### A table of elastic constant C12 and volume per atom for crystals of space group P3m1

All of the numbers in the following table come from calculations with rVV10, run in the unnamed code. They give the elastic constant C12 and volume per atom of 7 crystals of space group P3m1.

```
crystal      C12 (GPa)  volume per atom (Å³)
Sn3I5Br             13                 40.38
Zr4Te3Se3S2         45                 27.24
ZrSnSeS3            30                 24.26
PtTeO               83                 17.37
PtSeO               74                 15.78
Pt4Se3SO4           74                 15.57
PtSO                75                 14.81
```

There is a clear inverse trend between the volume per atom and the elastic constant C12. On the whole, the crystals with a larger volume per atom show a lower elastic constant C12. The comparison of PtTeO with Pt4Se3SO4 goes against the trend. Although PtTeO has the larger volume per atom of the two, 17.37 Å³ rather than 15.57 Å³, its elastic constant C12 is higher: 83 GPa against 74 GPa.